# Calculated effective electron mass, elastic constant C33 and density for crystals of three elements

The table below lists the effective electron mass, elastic constant C33 and density of 10 crystals of three elements, all calculated with PBEsol in the unnamed plane-wave code.

| crystal | electron mass (mₑ) | C33 (GPa) | density (g/cm³) |
|---|---|---|---|
| K5Ba2Sb3 (I4/mmm) | 0.18 | 22.89 | 3.236 |
| K4CdP2 (R-3m) | 0.27 | 42.63 | 2.238 |
| NaSbSe2 (R-3m) | 0.16 | 53.33 | 4.960 |
| Mg2TeSe (P-6m2) | 0.32 | 115.91 | 4.596 |
| Mg5ZnSe6 (P4/mmm) | 0.31 | 127.63 | 4.590 |
| GaIn2P3 (P3m1) | 0.07 | 140.51 | 4.596 |
| Cd6SeS5 (P-62m) | 0.09 | 141.78 | 6.189 |
| PbSb2O6 (R3) | 1.04 | 151.40 | 6.848 |
| ZrHf2N4 (R3m) | 0.24 | 375.38 | 9.097 |
| BSbO4 (I4_1/amd) | 0.27 | 576.56 | 5.978 |

There is a general tendency here: where the elastic constant C33 is higher, the density is usually higher as well. Comparing Mg5ZnSe6 and NaSbSe2 shows an exception. The elastic constant C33 is higher for Mg5ZnSe6 (127.63 GPa) than for NaSbSe2 (53.33 GPa). The density, however, is lower for Mg5ZnSe6 (4.590 g/cm³) than for NaSbSe2 (4.960 g/cm³). In this set, K5Ba2Sb3 has the lowest elastic constant C33, at 22.89 GPa, and BSbO4 the highest elastic constant C33, at 576.56 GPa.